Data brief: volume per atom, band gap and formation energy of crystals that contain oxygen

Below are volume per atom, band gap and formation energy of 17 crystals that contain oxygen. None of the values is measured. They were computed in the unnamed plane-wave code with r2SCAN.

```
crystal,structure,volume per atom (Å³),band gap (eV),formation energy (eV/atom)
TiSiO4,P-3m1,20.11,3.77,-3.03
Si3GeO8,P321,16.07,5.50,-2.68
Ca2SnO4,Pbam,13.02,3.52,-2.73
LaYSc2O6,P4/mmm,12.96,3.06,-3.51
KLiTaNbO6,R3,12.37,3.30,-2.80
Zr2Hf2O,P4/mmm,18.50,0.00,-1.14
Co2CuBiO4,C2/m,11.29,0.00,-1.00
SiO2,C2,17.02,6.53,-2.97
TaAgO3,R-3c,12.12,2.32,-2.23
YTiTa2O8,C2,11.39,0.70,-3.28
ZrTi2Pb3O9,P4/mmm,12.97,1.96,-2.55
ReMoO6,P4/mmm,13.37,0.00,-1.89
Zn2Sn5O7,C2/m,16.36,0.68,-1.13
ZnMoO4,I4_1/a,11.24,2.09,-1.90
Cs2Pb2O3,R-3m,27.38,1.64,-1.38
Zr2GeO6,P-3m1,10.35,2.69,-2.78
Th4SeS3O4,I4mm,18.20,1.46,-3.33
```

In this set, the band gap does not follow the volume per atom in any clear way.

Not all of these crystals are known to be makeable. The calculations do not settle this. Some exist only on paper.